# Crystals of the CsCl type: elastic constant C11 and bulk modulus

Below are 8 crystals of the CsCl type with their elastic constant C11 and bulk modulus, all computed at the WC level using SIESTA.

```
crystal	C11 (GPa)	bulk modulus (GPa)
VMn	541.21	271.65
FeRh	290.91	221.62
AuPd	194.80	183.19
CuPd	189.78	171.48
TiAg	144.00	132.33
MnAu	150.67	132.08
LuAg	128.25	94.40
MgZr	89.98	77.11
```

Of all entries, VMn has the highest bulk modulus, at 271.65 GPa, and MgZr the lowest, at 77.11 GPa. On the whole, entries whose bulk modulus is higher also show a higher elastic constant C11. Compare TiAg and MnAu: TiAg has the higher bulk modulus, 132.33 GPa against 132.08 GPa, yet its elastic constant C11 of 144.00 GPa is lower than the 150.67 GPa found for MnAu.